## Calculated change in volume per atom, density of states near the Fermi level and distance to the site's neighbours: point defects in crystals that contain oxygen

Calculated change in volume per atom, density of states near the Fermi level and distance to the site's neighbours of 9 point defects in crystals that contain oxygen are given below. Method: r2SCAN. Program: unnamed code.

```json
[
  {"crystal": "Sc6In2O", "crystal structure": "Fm-3m", "defect": "Si-doped, cell of 36 atoms", "change in volume (%)": -1.48, "DOS within 0.4 eV of the Fermi level (states/eV per atom)": 1.01, "mean distance to neighbours (Å)": 3.074},
  {"crystal": "LaTiO3", "crystal structure": "Pnma", "defect": "4.17% F", "change in volume (%)": 0.78, "DOS within 0.4 eV of the Fermi level (states/eV per atom)": 0.50, "mean distance to neighbours (Å)": 2.141},
  {"crystal": "TiIrO4", "crystal structure": "Cmmm", "defect": "F-doped, cell of 24 atoms", "change in volume (%)": 1.07, "DOS within 0.4 eV of the Fermi level (states/eV per atom)": 0.31, "mean distance to neighbours (Å)": 2.092},
  {"crystal": "IrO2", "crystal structure": "rutile", "defect": "12.5% C", "change in volume (%)": 1.73, "DOS within 0.4 eV of the Fermi level (states/eV per atom)": 0.43, "mean distance to neighbours (Å)": 1.926},
  {"crystal": "TaWO4", "crystal structure": "Cmmm", "defect": "3.12% Br", "change in volume (%)": 2.67, "DOS within 0.4 eV of the Fermi level (states/eV per atom)": 0.41, "mean distance to neighbours (Å)": 2.369},
  {"crystal": "LaCuO3", "crystal structure": "R-3c", "defect": "S-doped, cell of 40 atoms", "change in volume (%)": 3.18, "DOS within 0.4 eV of the Fermi level (states/eV per atom)": 0.25, "mean distance to neighbours (Å)": 2.130},
  {"crystal": "ZnCuO2", "crystal structure": "P3m1", "defect": "Cl-doped, cell of 36 atoms", "change in volume (%)": 3.57, "DOS within 0.4 eV of the Fermi level (states/eV per atom)": 0.60, "mean distance to neighbours (Å)": 2.393},
  {"crystal": "Ba2Nb5O9", "crystal structure": "P4/mmm", "defect": "Sb-doped, cell of 32 atoms", "change in volume (%)": 3.76, "DOS within 0.4 eV of the Fermi level (states/eV per atom)": 0.21, "mean distance to neighbours (Å)": 2.294},
  {"crystal": "ZnCdO2", "crystal structure": "R-3m", "defect": "25% Cl", "change in volume (%)": 26.06, "DOS within 0.4 eV of the Fermi level (states/eV per atom)": 0.08, "mean distance to neighbours (Å)": 2.807}
]
```

Of the crystals listed, Si-doped Sc6In2O has the largest distance to the site's neighbours and IrO2 with 12.5% C the smallest. The data show no clear dependence of change in volume per atom on distance to the site's neighbours.